Lattice parameter a and lattice parameter b of crystals of space group P2/m that contain selenium

For 8 crystals of space group P2/m that contain selenium, the table gives lattice parameter a and lattice parameter b as calculated with rVV10 in VASP 6.6.1.

| crystal | a (Å) | b (Å) |
|---|---|---|
| PtWSe2S2 | 5.617 | 3.5038 |
| ZrTiSe4 | 6.109 | 3.7114 |
| TiPtSe4 | 5.860 | 3.7203 |
| ZrPt3Se4S4 | 6.263 | 3.7125 |
| PtMoSe4 | 5.587 | 3.6165 |
| PtWSe4 | 5.662 | 3.6215 |
| HfPtSe2S2 | 6.008 | 3.7278 |
| Pt3SnSe4S4 | 6.483 | 3.7436 |

Pt3SnSe4S4 has the largest lattice parameter b, 3.7436 Å, and PtWSe2S2 the smallest, 3.5038 Å. As a rule, where the lattice parameter b is larger, the lattice parameter a is larger too. Against this tendency, TiPtSe4 has a larger lattice parameter b than ZrTiSe4 (3.7203 Å against 3.7114 Å) and yet a smaller lattice parameter a (5.860 Å against 6.109 Å).